# Crystals that contain caesium and their effective hole mass, band gap and effective electron mass

For 7 crystals that contain caesium, the effective hole mass, band gap and effective electron mass given below were obtained from PBE calculations carried out in FLEUR. The calculations were performed on structures relaxed beforehand with r2SCAN. No calculation is needed for the mean atomic mass, which follows from the composition given by the formula.

| crystal | structure | hole mass (mₑ) | band gap (eV) | electron mass (mₑ) | mean atomic mass (u) |
|---|---|---|---|---|---|
| CsI | CsCl type | 1.001 | 3.79 | 0.3 | 129.9 |
| CsRbH2 | P4/mmm | 0.738 | 2.15 | 0.5 | 55.1 |
| CsPbCl3 | cubic perovskite | 0.203 | 2.09 | 0.3 | 89.3 |
| CsPbICl2 | P4/mmm | 0.178 | 1.57 | 0.2 | 107.6 |
| CsPbI2Cl | P4/mmm | 0.158 | 1.47 | 0.2 | 125.9 |
| CsPbI3 | cubic perovskite | 0.143 | 1.42 | 0.2 | 144.2 |
| CsSnI2Cl | P4/mmm | 0.045 | 0.35 | 0.1 | 108.2 |

Here the effective hole mass follows the band gap strictly: ordered by one, the crystals are also ordered by the other. The largest band gap in the table belongs to CsI (3.79 eV), the smallest band gap to CsSnI2Cl (0.35 eV).

Whether each of these crystals can actually be made is not established by such calculations. Some are known only on paper.